## Computed density of states near the Fermi level and mean nearest-neighbour distance for crystals that contain bismuth

The density of states near the Fermi level and mean nearest-neighbour distance of 21 crystals that contain bismuth were computed at the PBEsol level with VASP. The table below gives the results.

```
crystal	structure	DOS within 0.2 eV of the Fermi level (states/eV per atom)	mean nearest-neighbour distance (Å)
AlGaBi2	R3m	0.055	2.74
CaAuBi	half-Heusler	0.125	2.97
Al4Bi3Sb	I4mm	0.187	2.81
TaPb2BiO6	P4/mmm	0.195	2.22
ScBi	rock salt	0.197	2.97
Au2Bi	cubic Laves	0.224	2.97
NaBiTe2	P4/mmm	0.230	3.09
ZnPd2Bi	Heusler	0.285	2.82
TlPd6BBi	P-6	0.352	2.50
InNi2CuBi	P3m1	0.360	2.53
PdBi2	C2/m	0.365	2.84
SrPd2BiAs	I4mm	0.406	2.72
Na3BiSe4	Cmmm	0.406	2.92
Cu3BiSe4	C2/m	0.407	2.50
VBiO3	P4mm	0.450	2.01
InNi2BiO6	R3	0.483	1.99
PdBi	rock salt	0.506	2.82
Ga4CdNiBi4	C222	0.512	2.71
Ni2BiSb	P-6m2	0.579	2.57
FeBiI	Pmn2_1	0.727	2.61
SmBi	rock salt	6.061	3.22
```

Of all entries, SmBi gave the largest mean nearest-neighbour distance (3.22 Å) and InNi2BiO6 the smallest (1.99 Å). In this set, the mean nearest-neighbour distance did not follow the density of states near the Fermi level in any clear way. TaPb2BiO6 and ScBi had nearly the same density of states near the Fermi level (0.195 states/eV per atom and 0.197 states/eV per atom) but clearly different mean nearest-neighbour distances (2.22 Å and 2.97 Å).